The gap between filled and empty levels and outward shift of the neighbours given here for 13 point defects in crystals that contain sulfur came from PBE+D3(BJ) calculations run in VASP.

| crystal | crystal structure | defect | gap between filled and empty levels (eV) | mean outward shift of neighbours (Å) |
|---|---|---|---|---|
| Pd3P2S8 | P-3m1 | S-on-Pd antisite, cell of 26 atoms | 1.42 | 0.05 |
| Mo4Te3S5 | Cm | Te-on-S antisite (site 5 of 5), cell of 24 atoms | 0.57 | 0.08 |
| WS2 | P6_3/mmc | W vacancy, −1.5% biaxial strain in the (0001) plane, cell of 23 atoms | 0.00 | -0.02 |
| ZrSn4S10 | P-3m1 | S vacancy (site 3 of 5), cell of 44 atoms | 0.67 | 0.05 |
| Mo4SeS7 | Pm | Mo vacancy (site 1 of 4), cell of 23 atoms | 0.00 | -0.02 |
| In2SeS | Cm | In vacancy (site 1 of 6), cell of 35 atoms | 0.00 | -0.41 |
| Mo4Se3S5 | Cm | Mo vacancy (site 1 of 4), cell of 23 atoms | 0.08 | 0.03 |
| W4Te3S5 | Pm | S-on-W antisite (site 2 of 4), cell of 24 atoms | 0.00 | 0.05 |
| ZrHfSeS3 | P3m1 | Hf vacancy, cell of 23 atoms | 0.80 | 0.16 |
| ZrSnSe2S2 | P3m1 | S vacancy (next to 3 Sn), cell of 23 atoms | 0.30 | 0.03 |
| MoSeS | P-3m1 | Se vacancy, cell of 23 atoms | 0.00 | -0.04 |
| Mo4Te2Se3S3 | Pm | Mo vacancy (site 1 of 4), cell of 23 atoms | 0.02 | 0.04 |
| CeZrS2O2 | R3m | Ce vacancy, cell of 23 atoms | 0.78 | 0.14 |

Of the crystals in the table, 4 contain zirconium. Their mean gap between filled and empty levels was 0.64 eV, against 0.23 eV for the others. Where the gap between filled and empty levels was larger, the outward shift of the neighbours was mostly larger too. An example that did not follow was the Mo vacancy in Mo4Se3S5 against the S-on-W antisite in W4Te3S5. The gap between filled and empty levels was 0.08 eV for the Mo vacancy in Mo4Se3S5 and 0.00 eV for the S-on-W antisite in W4Te3S5, yet the outward shift of the neighbours of the Mo vacancy in Mo4Se3S5 (0.03 Å) was smaller than that of the S-on-W antisite in W4Te3S5 (0.05 Å).